This table lists the lattice parameter a, band gap, density and formation energy of 7 crystals of space group P-43m that contain carbon, as calculated with LAK in VASP 6.6.1.

```
crystal,a (Å),band gap (eV),density (g/cm³),formation energy (eV/atom)
Si3SnC4,4.55,2.369,4.430,0.08
Si3C5,4.20,2.150,3.240,0.15
SiC7,3.81,3.362,3.355,0.43
Ge3C5,4.39,1.438,5.464,0.73
GeC7,3.89,2.955,4.434,0.77
Sn3C5,4.74,0.000,6.471,1.23
SnC7,4.05,1.830,5.080,1.41
```

- Crystals with a larger lattice parameter a mostly have a smaller band gap.
- Compared with SnC7, Si3SnC4 has the larger lattice parameter a (4.55 Å against 4.05 Å), yet its band gap, at 2.369 eV against 1.830 eV, is larger.
- Band gap falls at each step along SiC7 3.362 eV, GeC7 2.955 eV, SnC7 1.830 eV, where one element moves down its group.